**Minimum direct gap and effective hole mass of crystals of space group I-4 from calculation**

Calculations with VASP 6.6.1 at the LAK level yielded the minimum direct gap and effective hole mass reported below for 9 crystals of space group I-4. Structural relaxation preceded these calculations and was done with r2SCAN. The mean atomic mass given in the table follows from the composition alone and does not depend on the calculations.

\begin{tabular}{lrrr}
\hline
crystal & minimum direct gap (eV) & mean atomic mass (u) & hole mass (mₑ) \\
\hline
AlAg2BS4 & 3.143 & 47.7 & 1.0 \\
AlGaIn2N4 & 1.697 & 47.8 & 0.5 \\
Be4HgTe5 & 2.601 & 87.5 & 0.3 \\
Mg4HgTe5 & 2.333 & 93.6 & 0.4 \\
ScAlCdTe4 & 1.939 & 99.2 & 1.1 \\
AlGaCdTe4 & 2.256 & 102.8 & 0.3 \\
ZnGaInTe4 & 1.606 & 108.6 & 0.3 \\
AlInCdTe4 & 2.018 & 109.2 & 0.3 \\
AlTlCdTe4 & 0.979 & 122.0 & 0.3 \\
\hline
\end{tabular}

The minimum direct gap is largest for AlAg2BS4 (3.143 eV) and smallest for AlTlCdTe4 (0.979 eV). The mean atomic mass tends to decrease as the minimum direct gap increases, so that crystals whose minimum direct gap is larger mostly show a lower mean atomic mass. This trend does not hold for every pair, however. Of AlGaCdTe4 and AlGaIn2N4, AlGaCdTe4 has the larger minimum direct gap (2.256 eV against 1.697 eV), yet its mean atomic mass (102.8 u) is higher than that of AlGaIn2N4 (47.8 u). Replacing one element by its heavier group neighbour lowers the minimum direct gap at each step of the series AlGaCdTe4 2.256 eV, AlInCdTe4 2.018 eV, AlTlCdTe4 0.979 eV.